Data on Poisson's ratio and lattice parameter a for crystals of space group P4/mmm that contain indium

For 10 crystals of space group P4/mmm that contain indium, the Poisson's ratio and lattice parameter a were calculated with HSE06 using the unnamed plane-wave code and are given below.

| crystal | Poisson's ratio | a (Å) |
|---|---|---|
| In2Ru | 0.27 | 4.5411 |
| InMo3 | 0.28 | 3.3143 |
| Ta3In | 0.28 | 3.4280 |
| InSb2BrO4 | 0.29 | 3.7242 |
| In2Co | 0.29 | 4.4411 |
| In2Ni | 0.30 | 4.4261 |
| In2Rh | 0.31 | 4.5827 |
| InNi2Au | 0.32 | 4.0028 |
| In4CoPd | 0.33 | 4.4017 |
| InAuPd2 | 0.33 | 4.1483 |

No consistent trend connects the Poisson's ratio with the lattice parameter a here. With 4.5827 Å, In2Rh shows the largest lattice parameter a. InMo3 shows the smallest, with 3.3143 Å.